For 9 point defects in crystals that contain sulfur I computed the defect formation energy, maximum shift of a host atom, gap between filled and empty levels and outward shift of the neighbours using PBE as implemented in the unnamed plane-wave code. The values are collected below.

\begin{tabular}{lrrrrrr}
\hline
crystal & crystal structure & defect & defect formation energy (eV) & max. shift of a host atom (Å) & gap between filled and empty levels (eV) & mean outward shift of neighbours (Å) \\
\hline
GaCuSeS & Cc & S-on-Se antisite, +0.75\% biaxial strain in the (001) plane, cell of 32 atoms & -0.2 & 0.16 & 0.3 & -0.1 \\
GeSeS & – & Se-on-S antisite, sheet, cell of 48 atoms & 0.0 & 0.04 & 0.1 & 0.0 \\
Pb7SeS6 & C2/m & Pb vacancy (site 4 of 4), cell of 27 atoms & 2.3 & 0.18 & 0.0 & 0.2 \\
NbReMoS6 & – & S vacancy (next to 2 Mo and 1 Nb), sheet, cell of 26 atoms & 2.7 & 0.07 & 0.9 & 0.0 \\
GeS & – & Ge-on-S antisite, sheet, cell of 32 atoms & 2.7 & 0.38 & 0.7 & 0.1 \\
Cd2SeS & P3m1 & S vacancy, cell of 35 atoms & 2.7 & 0.93 & 1.3 & -0.3 \\
Zr2TeSeS2 & – & S vacancy (site 1 of 2), sheet, cell of 35 atoms & 3.2 & 0.47 & 0.0 & 0.5 \\
Zn2SeS & P-4m2 & S vacancy, cell of 31 atoms & 3.5 & 0.65 & 1.8 & 0.0 \\
WS2 & – & W vacancy, sheet, cell of 35 atoms & 6.5 & 0.08 & 0.3 & 0.1 \\
\hline
\end{tabular}

Crystals with a larger gap between filled and empty levels mostly have a smaller outward shift of the neighbours, though not without exceptions. Compare the Ge-on-S antisite in GeS with the Se-on-S antisite in GeSeS: the first has the larger gap between filled and empty levels (0.7 eV against 0.1 eV) and still the larger outward shift of the neighbours (0.1 Å against 0.0 Å). The defects are neutral, and their energies are for atoms exchanged with the pure elements.